Computed surface energy and mean nearest-neighbour distance of films with (010) faces that contain germanium

Calculated surface energy and mean nearest-neighbour distance for 11 films with (010) faces that contain germanium are given in the table. The calculations used PET-MAD-S 1.6 as implemented in UPET.

```
crystal,crystal structure,film,surface energy (J/m²),mean nearest-neighbour distance (Å)
Si2GeC(010),Cm,6.8 Å,1.22,1.97
Si3Ge3SnC(010),Cm,5.8 Å,1.18,2.16
Cu2GeSe2S(010),Imm2,11.5 Å,0.27,2.28
NiGe(010),Pnma,7.0 Å,1.58,2.31
MgGeP2(010),Pna2_1,12.2 Å,0.71,2.35
Pt2SiGe(010),Pmc2_1,18.3 Å,1.79,2.42
PdPtSiGe(010),Pmc2_1,12.2 Å,1.59,2.44
Pt3Ge(010),C2/m,11.7 Å,1.82,2.45
WMoSi3Ge(010),Amm2,9.2 Å,1.97,2.54
Ge2SnTe2S(010),Cm,8.4 Å,0.28,2.61
Ge2SnTe2Se(010),P3m1,8.5 Å,0.29,2.75
```

In this set of crystals, the surface energy and the mean nearest-neighbour distance do not appear to be related in any clear way.